Calculated volume per atom and formation energy for crystals that contain rhenium

I calculated the volume per atom and formation energy for 9 crystals that contain rhenium with PBE, using GPAW, and put the results in the table below. The values for mean atomic mass follow from the formula alone and weren't calculated.

| crystal | structure | mean atomic mass (u) | volume per atom (Å³) | formation energy (eV/atom) |
|---|---|---|---|---|
| CoReP | Pnma | 92 | 12.0 | -0.3343 |
| Co2ReWP2 | Pmn2_1 | 92 | 12.1 | -0.3949 |
| Ru5Re | P-62m | 115 | 13.9 | -0.0477 |
| CrRe2 | P-3m1 | 141 | 14.1 | 0.1880 |
| ReMo | Cmmm | 141 | 15.4 | 0.1010 |
| YRe2GeC | Cmcm | 109 | 16.2 | -0.2981 |
| TaRe | Cmmm | 184 | 16.4 | -0.1848 |
| ReMo3Sb2S4 | Pm | 85 | 19.3 | -0.4583 |
| TiReSnTe6 | Cm | 124 | 30.3 | -0.2287 |

The volume per atom and the mean atomic mass don't appear to be related in any obvious way here. YRe2GeC and TaRe have nearly the same volume per atom (16.2 Å³ and 16.4 Å³), but clearly different values of mean atomic mass: 109 u and 184 u. The volume per atom ranges from 12.0 Å³ for CoReP up to 30.3 Å³ for TiReSnTe6.